This table covers 12 films that contain titanium. It shows the density of states near the Fermi level and work function of each. The values were computed with r2SCAN+SOC, using the unnamed code. All structures had been relaxed with r2SCAN before this step.

```
crystal,crystal structure,film,DOS within 0.2 eV of the Fermi level (states/eV per atom),work function (eV)
TiGa3(111),Cu3Au type,9.1 Å,0.320,4.3
TiWO4(100),I-4m2,3.9 Å,0.351,4.0
Ti4AlRu5(101),P4/mmm,11.9 Å,0.354,3.6
TiPt3(111),Cu3Au type,13.5 Å,0.402,5.3
TiTa2Si2(100),P4/mbm,13.2 Å,0.552,4.3
Ti2MoGe2(100),P4/mbm,13.2 Å,0.677,4.3
TiAu4(100),I4/m,6.5 Å,0.691,5.1
Zr3Ti3SiGe2(10-10),P-62m,18.2 Å,0.729,3.5
TiSe(11-20),NiAs type,8.4 Å,0.772,3.8
TiAl5Ru6(010),Cmmm,6.3 Å,0.827,4.7
Ti2Pd(101),I4/mmm,8.8 Å,1.006,3.2
Ti3Sn(10-10),P6_3/mmc,5.1 Å,1.749,4.5
```

The density of states near the Fermi level does not follow the work function in any clear way here.